The following values of the maximum atomic spin moment, maximum gap near the Fermi level and change in volume per atom refer to 9 point defects in crystals that contain oxygen and were obtained from r2SCAN calculations performed with VASP 6.6.1.

<table>
<tr><th>crystal</th><th>crystal structure</th><th>defect</th><th>max. spin moment of an atom (μB)</th><th>max. gap near the Fermi level (eV)</th><th>change in volume (%)</th></tr>
<tr><td>ZrHfGe2O8</td><td>I-4</td><td>In-doped, cell of 24 atoms</td><td>0.11</td><td>4.6</td><td>3.95</td></tr>
<tr><td>YAlO3</td><td>R32</td><td>12.5% Ti</td><td>0.78</td><td>3.0</td><td>-2.06</td></tr>
<tr><td>NaLiGeTeO6</td><td>R3</td><td>V-doped, cell of 40 atoms</td><td>0.96</td><td>2.0</td><td>0.42</td></tr>
<tr><td>MgScGaO4</td><td>R3m</td><td>Ag-doped, cell of 28 atoms</td><td>0.43</td><td>1.9</td><td>2.37</td></tr>
<tr><td>ZnSiO3</td><td>R3m</td><td>4.76% N</td><td>0.56</td><td>1.5</td><td>0.16</td></tr>
<tr><td>AlFeBi2O6</td><td>R3</td><td>Sn-doped, cell of 40 atoms</td><td>4.08</td><td>1.4</td><td>-1.03</td></tr>
<tr><td>Mg3ZnO4</td><td>C2/m</td><td>Au-doped, cell of 32 atoms</td><td>0.51</td><td>1.2</td><td>3.07</td></tr>
<tr><td>TaNbO5</td><td>P2_1/m</td><td>5% N</td><td>0.56</td><td>0.7</td><td>0.49</td></tr>
<tr><td>Na3In2CoO6</td><td>C2/m</td><td>16.7% N</td><td>0.45</td><td>0.4</td><td>1.45</td></tr>
</table>

The maximum gap near the Fermi level does not appear to follow the change in volume per atom in any systematic way for the crystals listed here. Of all entries, the maximum gap near the Fermi level is largest for In-doped ZrHfGe2O8 and smallest for Na3In2CoO6 with 16.7% N, the values being 4.6 eV and 0.4 eV respectively.